**Lattice parameter c and mean nearest-neighbour distance of crystals of space group P4mm that contain silicon**

The table lists the lattice parameter c and mean nearest-neighbour distance of 6 crystals of space group P4mm that contain silicon. We calculate all values with PBE in Quantum ESPRESSO.

```
crystal	c (Å)	mean nearest-neighbour distance (Å)
NiPtSi2	4.88	2.370
CoRuSi2	5.21	2.335
Mn2Al2GaSi	5.97	2.496
Li2Be2SiS	6.09	2.374
TaNi2Si	6.13	2.462
Sc2V2SiGe	7.20	2.631
```

Crystals with a larger lattice parameter c tend to have a larger mean nearest-neighbour distance as well. CoRuSi2 does not follow this trend. Its lattice parameter c is larger than that of NiPtSi2 (5.21 Å against 4.88 Å), but its mean nearest-neighbour distance is smaller (2.335 Å against 2.370 Å). The lattice parameter c ranges from 4.88 Å for NiPtSi2 up to 7.20 Å for Sc2V2SiGe.